### Calculated distance to the site's neighbours, change in volume per atom and density of states near the Fermi level of point defects in crystals that contain arsenic

For 9 point defects in crystals that contain arsenic, the distance to the site's neighbours, change in volume per atom and density of states near the Fermi level were calculated with r2SCAN using VASP and are given below.

```json
[
  {"crystal": "In3AsP2", "crystal structure": "P-3m1", "defect": "Se-doped, cell of 24 atoms", "mean distance to neighbours (Å)": 2.8574, "change in volume (%)": 1.2, "DOS within 0.4 eV of the Fermi level (states/eV per atom)": 0.376},
  {"crystal": "In2AsP", "crystal structure": "R-3m", "defect": "14.3% Si", "mean distance to neighbours (Å)": 2.8455, "change in volume (%)": -0.2, "DOS within 0.4 eV of the Fermi level (states/eV per atom)": 0.426},
  {"crystal": "Pd2As", "crystal structure": "P-62m", "defect": "11.1% Ge", "mean distance to neighbours (Å)": 2.6155, "change in volume (%)": -0.4, "DOS within 0.4 eV of the Fermi level (states/eV per atom)": 0.475},
  {"crystal": "PtAs", "crystal structure": "NiAs type", "defect": "12.5% Ge", "mean distance to neighbours (Å)": 2.5768, "change in volume (%)": -0.4, "DOS within 0.4 eV of the Fermi level (states/eV per atom)": 0.456},
  {"crystal": "GaB5As3P3", "crystal structure": "P3m1", "defect": "Pb-doped, cell of 36 atoms", "mean distance to neighbours (Å)": 2.5579, "change in volume (%)": 5.9, "DOS within 0.4 eV of the Fermi level (states/eV per atom)": 0.083},
  {"crystal": "Ti2GaAs3", "crystal structure": "P-6m2", "defect": "Ge-doped, cell of 24 atoms", "mean distance to neighbours (Å)": 2.5486, "change in volume (%)": -5.5, "DOS within 0.4 eV of the Fermi level (states/eV per atom)": 0.536},
  {"crystal": "NiAs2", "crystal structure": "Pnnm", "defect": "Pd-doped, cell of 24 atoms", "mean distance to neighbours (Å)": 2.4824, "change in volume (%)": 2.1, "DOS within 0.4 eV of the Fermi level (states/eV per atom)": 0.336},
  {"crystal": "CuAsS", "crystal structure": "Pnma", "defect": "12.5% Zn", "mean distance to neighbours (Å)": 2.3877, "change in volume (%)": 1.3, "DOS within 0.4 eV of the Fermi level (states/eV per atom)": 0.105},
  {"crystal": "CaCo2As2", "crystal structure": "I4/mmm", "defect": "Ni-doped, cell of 25 atoms", "mean distance to neighbours (Å)": 2.3539, "change in volume (%)": 0.1, "DOS within 0.4 eV of the Fermi level (states/eV per atom)": 0.461}
]
```

In most cases, the density of states near the Fermi level is lower where the change in volume per atom is larger. Compared with CuAsS with 12.5% Zn, Pd-doped NiAs2 has a larger change in volume per atom, 2.1 % against 1.3 %, and nevertheless a higher density of states near the Fermi level, 0.336 states/eV per atom against 0.105 states/eV per atom. With 5.9 %, Pb-doped GaB5As3P3 shows the largest change in volume per atom. Ge-doped Ti2GaAs3 shows the smallest, with −5.5 %. The mean change in volume per atom is 2.3 % among the 3 crystals that contain phosphorus and −0.5 % among the others.